Results for films with (010) faces: work function, surface energy and density of states near the Fermi level

This section reports work function, surface energy and density of states near the Fermi level of 15 films with (010) faces, computed with PBEsol in VASP 6.6.1.

| crystal | crystal structure | film | work function (eV) | surface energy (J/m²) | DOS within 0.2 eV of the Fermi level (states/eV per atom) |
|---|---|---|---|---|---|
| Pt3Ge(010) | C2/m | 3.9 Å | 5.32 | 2.0 | 0.791 |
| RuWO5(010) | Amm2 | 7.8 Å | 5.31 | 0.8 | 0.209 |
| TiVO4(010) | Pc | 4.6 Å | 5.20 | 0.8 | 0.344 |
| PdPtSi2(010) | Pmn2_1 | 5.6 Å | 5.05 | 1.8 | 0.573 |
| NiPdSi(010) | Amm2 | 22.5 Å | 4.94 | 1.8 | 0.299 |
| Al3CoNiPt(010) | Amm2 | 8.2 Å | 4.94 | 1.7 | 0.449 |
| TaIrSi(010) | Pnma | 3.8 Å | 4.79 | 2.8 | 0.797 |
| PdSi(010) | Pnma | 8.6 Å | 4.78 | 1.6 | 0.410 |
| NbMo2(010) | Fmmm | 9.0 Å | 4.55 | 2.9 | 0.792 |
| CoNi3Si4(010) | Pmc2_1 | 11.3 Å | 4.35 | 3.0 | 0.425 |
| TiVSi2(010) | Cmmm | 8.4 Å | 3.97 | 1.5 | 0.792 |
| Sc2Pt3Si2(010) | Pbam | 8.7 Å | 3.81 | 2.0 | 0.486 |
| ZrHfCN(010) | P2_1/m | 4.9 Å | 3.42 | 3.5 | 0.419 |
| Zr3HfNbN5(010) | Imm2 | 4.5 Å | 2.82 | 1.6 | 0.525 |
| Zr2Hf3N5(010) | Immm | 4.5 Å | 2.79 | 1.7 | 0.420 |

Sorting the crystals by surface energy gives no systematic ordering of the work function. Of the crystals listed, Pt3Ge(010) has the largest work function, at 5.32 eV, and Zr2Hf3N5(010) the smallest, at 2.79 eV.